For each of 10 crystals of three elements, the table shows the Debye temperature and formation energy. These figures were computed with PET-OMat-S, using UPET 0.3.1.

```
crystal	structure	elastic Debye temperature (K)	formation energy (eV/atom)
ZrHfN2	P4/mmm	516.84	-1.809
ErZrC4	Pmmm	377.44	0.241
VPdPt	Fmm2	352.27	-0.434
AlBSb2	R3m	315.02	0.309
In2Ni3Cu3	Pmm2	310.19	-0.039
LaAlRu	Imma	268.46	-0.430
MnIn2Ni	P4/mmm	260.57	0.052
Ga2InSb3	I-4m2	213.86	-0.119
GaInSb2	P3m1	204.19	-0.104
SiSn3Pb2	Cm	160.85	0.194
```

The formation energy and the Debye temperature show no clear relation in this table. At one end of the Debye temperature column stands ZrHfN2 with 516.84 K. At the other end stands SiSn3Pb2 with 160.85 K.